Calculations with PBEsol, carried out in Quantum ESPRESSO, give the mean nearest-neighbour distance, band gap, density of states near the Fermi level and density of the 6 crystals of space group Imma listed below.

| crystal | mean nearest-neighbour distance (Å) | band gap (eV) | DOS within 0.2 eV of the Fermi level (states/eV per atom) | density (g/cm³) |
|---|---|---|---|---|
| Si2Sn | 2.43 | 0.00 | 0.1 | 4.0 |
| RuW | 2.61 | 0.00 | 1.1 | 15.9 |
| Si4C | 2.16 | 0.00 | 0.1 | 2.5 |
| ZrVRe | 2.74 | 0.00 | 0.6 | 11.0 |
| TiVRe | 2.65 | 0.00 | 0.5 | 10.5 |
| TiRu | 2.59 | 0.00 | 0.8 | 8.7 |

Among these crystals, the largest mean nearest-neighbour distance belongs to ZrVRe (2.74 Å) and the smallest mean nearest-neighbour distance to Si4C (2.16 Å). On the whole, a higher density goes with a larger mean nearest-neighbour distance in this table. An exception to the tendency is found in RuW and ZrVRe, where the density is higher for RuW (15.9 g/cm³ versus 11.0 g/cm³) while the mean nearest-neighbour distance of RuW is smaller (2.61 Å versus 2.74 Å).